Crystals of two elements: mean nearest-neighbour distance and Debye temperature

SCAN calculations in GPAW gave the mean nearest-neighbour distance and Debye temperature listed here for 9 crystals of two elements.

| crystal | mean nearest-neighbour distance (Å) | elastic Debye temperature (K) |
|---|---|---|
| SnS (rock salt) | 2.90 | 293.2 |
| InP (wurtzite) | 2.55 | 306.6 |
| LiCl (rock salt) | 2.56 | 445.2 |
| LiBr (rock salt) | 2.74 | 281.4 |
| LiI (rock salt) | 3.01 | 205.6 |
| LiH (rock salt) | 2.01 | 1179.0 |
| GaP (wurtzite) | 2.37 | 444.8 |
| LiF (rock salt) | 2.01 | 768.5 |
| SiC (zinc blende) | 1.89 | 1186.3 |

At the extremes of Debye temperature stand SiC with 1186.3 K and LiI with 205.6 K. Broadly, mean nearest-neighbour distance and Debye temperature run opposite, so a larger mean nearest-neighbour distance usually means a lower Debye temperature.

SnS goes against this: its mean nearest-neighbour distance is larger than that of LiBr (2.90 Å against 2.74 Å), yet its Debye temperature is higher (293.2 K against 281.4 K). Down one group (LiF 768.5 K, LiCl 445.2 K, LiBr 281.4 K, LiI 205.6 K), the Debye temperature decreases at every step.